**Calculated minimum optical phonon frequency and volume per atom for crystals of space group P6_3/mmc**

For this exercise we calculated the minimum optical phonon frequency and volume per atom of 8 crystals of space group P6_3/mmc with PET-MAD-S 1.6, using UPET, and collected the results in the table.

```json
[
  {"crystal": "Rb3Sb", "min. optical phonon at Γ (cm⁻¹)": 32, "volume per atom (Å³)": 49.655},
  {"crystal": "K3Sb", "min. optical phonon at Γ (cm⁻¹)": 40, "volume per atom (Å³)": 43.245},
  {"crystal": "Na3Sb", "min. optical phonon at Γ (cm⁻¹)": 41, "volume per atom (Å³)": 29.038},
  {"crystal": "MgCuSb", "min. optical phonon at Γ (cm⁻¹)": -97, "volume per atom (Å³)": 20.503},
  {"crystal": "Li3Sb", "min. optical phonon at Γ (cm⁻¹)": 57, "volume per atom (Å³)": 19.605},
  {"crystal": "BeAgAs", "min. optical phonon at Γ (cm⁻¹)": -61, "volume per atom (Å³)": 17.166},
  {"crystal": "CdCuSi", "min. optical phonon at Γ (cm⁻¹)": 23, "volume per atom (Å³)": 17.009},
  {"crystal": "GaCuO2", "min. optical phonon at Γ (cm⁻¹)": 56, "volume per atom (Å³)": 10.904}
]
```

No crystal in the table exceeds Li3Sb in minimum optical phonon frequency (57 cm⁻¹), and none falls below MgCuSb (-97 cm⁻¹). The minimum optical phonon frequency does not follow the volume per atom in any recognisable way in this set. Although BeAgAs and CdCuSi agree closely in volume per atom (17.166 Å³ and 17.009 Å³), the minimum optical phonon frequency of BeAgAs is -61 cm⁻¹ and that of CdCuSi is 23 cm⁻¹.

The phonon frequencies listed here include negative numbers. These should be read as imaginary frequencies, which mean that this form of the structure is not stable.